Young's modulus and formation energy of crystals of four elements

This brief covers 9 crystals of four elements. For each, it gives Young's modulus and formation energy. The values come from r2SCAN calculations run in the unnamed plane-wave code.

```
crystal     structure  Young's modulus (GPa)  formation energy (eV/atom)
LuNbSi2O8       I-4m2                  272.7                     −3.1604
TaNbP2O10        P4mm                  174.0                     −2.7410
Sr2MgBiO6       Fm-3m                  149.3                     −2.1403
Y2ScInN4        I-4m2                  272.3                     −1.4611
KNa2CuO2         I4mm                   20.7                     −1.2326
CaSn3Se2S2     P4/mmm                   78.5                     −0.8939
ZnHg2TeS2        Imm2                   50.2                     −0.3964
K2GeSnSb2        P3m1                   40.2                     −0.3694
CdCu2SiTe4       Aem2                   50.2                     −0.1515
```

The trend is negative. A higher Young's modulus usually comes with a lower formation energy. The trend fails for CdCu2SiTe4 and KNa2CuO2. By Young's modulus, CdCu2SiTe4 is ahead: 50.2 GPa against 20.7 GPa. By formation energy, the result is higher for CdCu2SiTe4: −0.1515 eV/atom against −1.2326 eV/atom.